### Table of elastic constant C12, elastic constant C33, density and elastic constant C11 for crystals that contain carbon

Here we look at 18 crystals that contain carbon. Their elastic constant C12, elastic constant C33, density and elastic constant C11 were calculated with MACE-MPA-0 in MACE 0.3.16 and are given in the table.

```
crystal      structure  C12 (GPa)  C33 (GPa)  density (g/cm³)  C11 (GPa)
Hf2NbCN2          I4mm     224.12     497.76            11.62     490.41
HfTaNbC3          P3m1     181.76     590.86            11.62     593.54
Hf3NbC4           R-3m     155.60     549.95            11.46     547.10
Hf2NbC2N          P3m1     163.35     504.85            11.34     504.59
HfCo3C2         P6/mmm     257.92     469.94            11.10     540.63
Ta2NbVC3           R3m     194.48     337.15            10.93     514.00
Ta2NbVC4        P4/mmm     160.87     706.16            10.68     715.36
TaNbVC3           P3m1     178.86     502.19             9.41     565.06
RuMoCN           P-6m2     199.08     601.65             9.26     411.11
HfV2CN2           P3m1     175.72     409.46             9.02     433.22
Mn3Ga2Fe3C2      P-4m2      71.72     304.15             7.36     310.51
Zr2NbCN2          I4mm     216.51     515.13             7.23     449.63
Zr5CN4            I4/m     136.56     502.96             7.04     462.97
TiNbCN            P4mm     260.56     483.29             6.56     513.42
GeSn2C           P-4m2      46.04     112.08             6.01     113.68
HfNbAl4C5          R3m     172.14     316.78             5.66     390.88
Nb2Si3C5           R3m     118.66     385.74             4.59     296.23
Si20SnC3          P3m1      58.70     154.73             2.69     122.63
```

Ta2NbVC4 has the highest elastic constant C11 here, 715.36 GPa, while GeSn2C has the lowest elastic constant C11, 113.68 GPa. Crystals with a higher elastic constant C11 mostly have a higher density as well.

TaNbVC3 and Hf2NbCN2 go against this. Although TaNbVC3 has the higher elastic constant C11 of the two, 565.06 GPa against 490.41 GPa, its density is lower, 9.41 g/cm³ against 11.62 g/cm³. TiNbCN and RuMoCN are another exception: TiNbCN has the higher elastic constant C11 (513.42 GPa against 411.11 GPa), yet its density is lower, at 6.56 g/cm³ compared with 9.26 g/cm³. Among the crystals that contain tantalum, 4 in all, the mean elastic constant C11 is 596.99 GPa, while the remaining crystals average 399.07 GPa.